### The maximum gap near the Fermi level and maximum atomic spin moment of point defects in crystals that contain oxygen, as calculated

The table lists maximum gap near the Fermi level and maximum atomic spin moment for 11 point defects in crystals that contain oxygen. I calculated every value with PBEsol, running VASP 6.6.1.

```
crystal    crystal structure                                      defect  max. gap near the Fermi level (eV)  max. spin moment of an atom (μB)
Li6SbAsO8                 P2  Li vacancy (site 3 of 6), cell of 31 atoms                                 3.1                             0.165
Al2SiO5                  P-1  Si vacancy (site 1 of 2), cell of 31 atoms                                 4.4                             0.731
LaYO3                   P3m1                La vacancy, cell of 29 atoms                                 4.1                             0.239
K6MgO4                P6_3mc          K-on-Mg antisite, cell of 44 atoms                                 2.0                             0.171
SrAs2O6                P-31m                  Sn-doped, cell of 27 atoms                                 3.3                             0.067
TiZnO3                  C2/m                  In-doped, cell of 30 atoms                                 3.1                             0.173
Mg2TiSiO6                 R3                  Nb-doped, cell of 40 atoms                                 3.4                             0.372
HfSiO4                 F-43m                Si vacancy, cell of 23 atoms                                 3.0                             0.947
Mg3Zn2O5                C2/m                  Cu-doped, cell of 30 atoms                                 1.5                             0.583
MgNiO2                  R-3m            H interstitial, cell of 29 atoms                                 0.4                             1.522
TiO2                    Pbcn                                      25% Ga                                 2.2                             0.303
```

Between the maximum atomic spin moment and the maximum gap near the Fermi level there is no clear connection in these results. The H interstitial in MgNiO2 has the largest maximum atomic spin moment in the table, at 1.522 μB, and Sn-doped SrAs2O6 the smallest, at 0.067 μB.